## Calculated density of states near the Fermi level and lattice parameter a of crystals of space group Pm-3m that contain nitrogen

This table holds calculated density of states near the Fermi level and lattice parameter a for 8 crystals of space group Pm-3m that contain nitrogen. The method is vdW-DF-C09, and the program is SIESTA.

| crystal | DOS within 0.2 eV of the Fermi level (states/eV per atom) | a (Å) |
|---|---|---|
| Mn4N | 0.976 | 3.698 |
| Ca3SnN | 0.717 | 4.842 |
| Ga4N | 0.468 | 4.356 |
| Ca3SiN | 0.752 | 4.751 |
| Ca3GeN | 0.738 | 4.759 |
| Ti3CrN4 | 0.387 | 4.189 |
| Fe4N | 1.304 | 3.720 |
| ZrTi3N4 | 0.413 | 4.327 |

- The lattice parameter a is largest for Ca3SnN, at 4.842 Å, and smallest for Mn4N, at 3.698 Å.
- Lattice parameter a and density of states near the Fermi level are not clearly related in these data.
- The 3 entries that contain calcium average 4.784 Å in lattice parameter a, against 4.058 Å for all other entries.